**Surface energy and mean nearest-neighbour distance across films with (100) faces**

Using SevenNet 0.13.0 and SevenNet-0, the surface energy and mean nearest-neighbour distance were calculated for 9 films with (100) faces, as listed in the table below.

```
crystal          crystal structure    film  surface energy (J/m²)  mean nearest-neighbour distance (Å)
Al5GaAs6(100)                 C2/m  20.0 Å                  0.218                                 2.58
GaNi2Bi(100)                Pmn2_1   6.1 Å                  0.936                                 2.45
PtRuRe2Si2(100)             Pmn2_1   7.9 Å                  1.599                                 2.43
Ni4Pd(100)                    C2/m   3.6 Å                  1.739                                 2.39
Cr3Fe4(100)                   C2/m  12.4 Å                  2.406                                 2.31
SrHfO3(100)                 I4/mcm   8.6 Å                  1.173                                 2.12
YTaO4(100)                    P2_1  15.5 Å                  0.972                                 2.03
Ca2CuO3(100)                  Immm   4.8 Å                  1.503                                 2.01
GaInO3(100)                   C2/m  19.1 Å                  0.373                                 1.93
```

The surface energy ranges from 0.218 J/m² for Al5GaAs6(100) up to 2.406 J/m² for Cr3Fe4(100). Knowing the surface energy of a crystal in this table tells you little about its mean nearest-neighbour distance. The 3 crystals that contain gallium have a mean surface energy of 0.509 J/m², the others one of 1.565 J/m².